The table lists the mean nearest-neighbour distance, energy above the bulk and layer spacing of 13 sheets that contain iodine. All values were calculated with MACE-MPA-0+D3(BJ) in MACE.

| crystal | form | mean nearest-neighbour distance (Å) | energy above the bulk (J/m²) | layer spacing (Å) |
|---|---|---|---|---|
| CrI3 | 2 layers | 2.711 | 0.282 | 6.582 |
| PbI2 | 2 layers | 3.252 | 0.185 | 7.020 |
| HgI2 | 2 layers | 2.849 | 0.196 | 6.046 |
| BiI3 | 2 layers | 3.089 | 0.209 | 6.802 |
| Ag4I2BrCl | 2 layers | 2.746 | 0.302 | 5.991 |
| Bi2I3Br3 | 2 layers | 2.964 | 0.163 | 6.830 |
| MgI2 | 4 layers | 2.920 | 0.218 | 6.855 |
| Y2GeI2 | 3 layers | 2.982 | 0.330 | 10.241 |
| CdI2 | 2 layers | 3.007 | 0.233 | 6.772 |
| NiI2 | 2 layers | 2.706 | 0.332 | 6.538 |
| InAgI4 | 2 layers | 2.930 | 0.264 | 6.623 |
| CdPbI4 | 2 layers | 3.067 | 0.205 | 6.795 |
| SbAsI3Cl3 | 2 layers | 2.575 | 0.163 | 6.321 |

As a rule here, the layer spacing is larger in crystals whose mean nearest-neighbour distance is larger. Compare CdI2 with MgI2. With 3.007 Å against 2.920 Å, CdI2 has the larger mean nearest-neighbour distance. Its layer spacing, however, is smaller, at 6.772 Å against 6.855 Å. BiI3 and Y2GeI2 also go against the tendency. BiI3 has the larger mean nearest-neighbour distance (3.089 Å against 2.982 Å), yet its layer spacing is smaller than that of Y2GeI2: 6.802 Å against 10.241 Å. Y2GeI2 and CdI2 have nearly the same mean nearest-neighbour distance, 2.982 Å and 3.007 Å, but clearly different layer spacings: 10.241 Å and 6.772 Å. At one end of the mean nearest-neighbour distance column stands PbI2 with 3.252 Å. At the other end stands SbAsI3Cl3 with 2.575 Å.